Table of Fermi velocity and density of states near the Fermi level for crystals that contain arsenic

I ran PBEsol calculations in Elk 10.4.9 for 9 crystals that contain arsenic, and the table gives the Fermi velocity and density of states near the Fermi level that came out of them. For the structures themselves I relied on a prior relaxation with r2SCAN. Unlike the other columns, the mean atomic mass follows from the formula alone.

```
crystal           mean Fermi velocity (×10⁵ m/s)  DOS within 0.2 eV of the Fermi level (states/eV per atom)  mean atomic mass (u)
SnAs (rock salt)                            14.6                                                       0.33                 96.82
GeAs (rock salt)                            14.3                                                       0.36                 73.78
TlAs2 (P6/mmm)                               9.8                                                       0.45                118.07
GaAs (rock salt)                             9.5                                                       0.55                 72.32
GaAs (NiAs type)                             8.1                                                       0.43                 72.32
AlAs (rock salt)                             7.5                                                       0.40                 50.95
TaAs (P6_3/mmc)                              4.8                                                       0.54                127.94
WAs (I4_1md)                                 4.0                                                       0.65                129.38
MoAs (I4_1md)                                3.3                                                       0.73                 85.44
```

A higher Fermi velocity usually goes with a lower density of states near the Fermi level here. The tendency does not hold for TlAs2 and AlAs. The Fermi velocity of TlAs2 is 9.8 ×10⁵ m/s and that of AlAs is 7.5 ×10⁵ m/s, but the density of states near the Fermi level of TlAs2, 0.45 states/eV per atom, is higher than the 0.40 states/eV per atom of AlAs. Of all the crystals here, MoAs has the highest density of states near the Fermi level (0.73 states/eV per atom), while SnAs has the lowest (0.33 states/eV per atom).